### Crystals of space group P-6m2: formation energy and net spin moment per atom

Below are PBEsol results for 15 crystals of space group P-6m2. The calculations were run in the unnamed plane-wave code and give the formation energy and net spin moment per atom of each crystal.

| crystal | formation energy (eV/atom) | net moment per atom (μB) |
|---|---|---|
| Ti2Ta3N5 | −1.44 | 0.078 |
| In2CuSnO6 | −1.29 | 0.099 |
| Gd2GaAu2P | −0.88 | 2.376 |
| Gd2GaAu2As | −0.86 | 2.365 |
| Gd2GaAu2Sb | −0.81 | 2.362 |
| Gd2GaAu2Bi | −0.68 | 2.418 |
| EuAlGe | −0.61 | 2.323 |
| Th2CoAu3 | −0.45 | 0.158 |
| Mn2TeSe | −0.19 | 0.000 |
| CrNi3 | 0.04 | 0.187 |
| Mn3Fe3Sn2 | 0.07 | 1.384 |
| Co12Pd3Ir | 0.10 | 1.342 |
| Cr3Fe3Sn2 | 0.17 | 0.851 |
| InNi4 | 0.28 | 0.374 |
| Co3Cu5 | 0.45 | 0.603 |

The data give no sign of a systematic connection between formation energy and net spin moment per atom. Of all crystals listed, Gd2GaAu2Bi has the largest net spin moment per atom (2.418 μB). Mn2TeSe has the smallest net spin moment per atom (0.000 μB).